**A worked example: band gaps in crystals of two elements**

We calculated the band gaps of 19 crystals of two elements with PBE, running the calculations in GPAW. The table gathers the results. The geometry of each crystal comes from an earlier relaxation with rev-vdW-DF2, a separate method. The mean atomic mass was not calculated in the usual sense. You can get it from the formula alone.

```
crystal	mean atomic mass (u)	band gap (eV)
BN (P-6m2)	12	4.3
BN (Fmm2)	12	3.4
BP (P6_3/mmc)	21	0.0
AlP (P6_3/mmc)	29	0.6
BAs (P-6m2)	43	0.5
FeS (P4/nmm)	44	0.0
GeO (Pmn2_1)	44	1.2
CdF2 (Pnnm)	50	2.8
SnF2 (P2_12_12_1)	52	3.3
GeS (rock salt)	52	0.0
Ga4C (P-43m)	58	0.0
PbF2 (Pnma)	82	4.2
WS2 (Pa-3)	83	0.0
SnSe (rock salt)	99	0.0
SnSe (wurtzite)	99	0.7
GeTe (Pnma)	100	0.4
PbBr2 (Cmce)	122	2.5
WTe2 (R3m)	146	0.9
PbI2 (Cmce)	154	2.3
```

Knowing the band gap of a crystal in this table tells you little about its mean atomic mass. Averaged over the 3 crystals that contain fluorine, the band gap is 3.4 eV, compared with 1.1 eV for the remaining crystals.

Keep in mind that PBE tends to give band gaps that are smaller than measured values.